Computed values of effective hole mass and effective electron mass for crystals that contain selenium

GPAW 26.7.0 calculations at the PBEsol level were carried out for 13 crystals that contain selenium, and the resulting effective hole mass and effective electron mass are tabulated below.

| crystal | hole mass (mₑ) | electron mass (mₑ) |
|---|---|---|
| Sc2AlGaSe6 (R3) | 0.7 | 0.60 |
| Li6Sb2Se5S (P1) | 1.1 | 0.57 |
| SrAg4Se2I2 (P4/mmm) | 0.4 | 0.51 |
| Li2MgSnSe4 (Pc) | 0.6 | 0.29 |
| LiGaSeS (Pmn2_1) | 0.8 | 0.25 |
| NaLiGa2Se4 (C222_1) | 0.6 | 0.25 |
| Li2Ga2TeSe3 (C2) | 0.4 | 0.23 |
| GeSnSe3S (P1) | 0.4 | 0.22 |
| Mg3TeSe2 (Cmc2_1) | 0.5 | 0.18 |
| Mg4Cd4Te3SeS4 (Imm2) | 0.3 | 0.15 |
| MgZn2CdSe2S2 (P2) | 0.3 | 0.14 |
| MnCdCu4Si2Se8 (Pm) | 0.2 | 0.08 |
| Cd4Te3Se (P-43m) | 0.1 | 0.05 |

The largest effective electron mass in the table is found for Sc2AlGaSe6 (0.60 mₑ), the smallest for Cd4Te3Se (0.05 mₑ). The effective hole mass is mostly larger where the effective electron mass is larger. Against this trend, the effective hole mass of SrAg4Se2I2 (0.4 mₑ) is smaller than that of LiGaSeS (0.8 mₑ), even though the effective electron mass of SrAg4Se2I2 (0.51 mₑ) is larger than that of LiGaSeS (0.25 mₑ). When the 4 crystals that contain cadmium are taken separately, their mean effective electron mass is 0.11 mₑ, against 0.34 mₑ for all others.